This table covers 10 films with (100) faces. For each one it gives the band gap, electron affinity and surface energy. We calculated these with PBE, using CP2K 2026.2.

```
crystal       crystal structure    film  band gap (eV)  electron affinity (eV)  surface energy (J/m²)
TaNbO5(100)              Pmn2_1   9.6 Å            2.2                    4.05                    0.7
ZrHfO4(100)                Cmmm  10.2 Å            2.5                    4.55                    1.1
Li3PSe4(100)              I-42m   8.9 Å            1.1                    4.26                    0.4
Sc5AlN6(100)               C2/m  14.2 Å            0.2                    2.95                    2.6
SiO2(100)                rutile  12.7 Å            4.7                    4.21                    1.1
MgTa2O6(100)           P4_2/mnm   7.2 Å            3.2                    4.90                    1.0
Sr2PdO3(100)               Immm   3.6 Å            0.5                    1.05                    0.8
Sc4InN5(100)               I4/m  10.8 Å            1.2                    2.71                    1.5
ScAlN2(100)                C2/m  19.7 Å            1.0                    3.12                    1.1
YNbO4(100)                 P2_1   5.2 Å            2.8                    4.10                    0.8
```

The electron affinity is largest for MgTa2O6(100), at 4.90 eV. It is smallest for Sr2PdO3(100), at 1.05 eV. Crystals with a larger electron affinity mostly have a larger band gap as well. This is a trend, not a strict rule. The trend does not hold for ZrHfO4(100) and SiO2(100). ZrHfO4(100) has an electron affinity of 4.55 eV and SiO2(100) one of 4.21 eV. Still, the band gap of ZrHfO4(100) is smaller: 2.5 eV against 4.7 eV. One more exception is Li3PSe4(100) compared with TaNbO5(100). Its electron affinity is larger, 4.26 eV against 4.05 eV. Its band gap is smaller, 1.1 eV against 2.2 eV. Li3PSe4(100) and SiO2(100) have almost the same electron affinity, 4.26 eV and 4.21 eV. But their band gap is clearly different: 1.1 eV for Li3PSe4(100) and 4.7 eV for SiO2(100).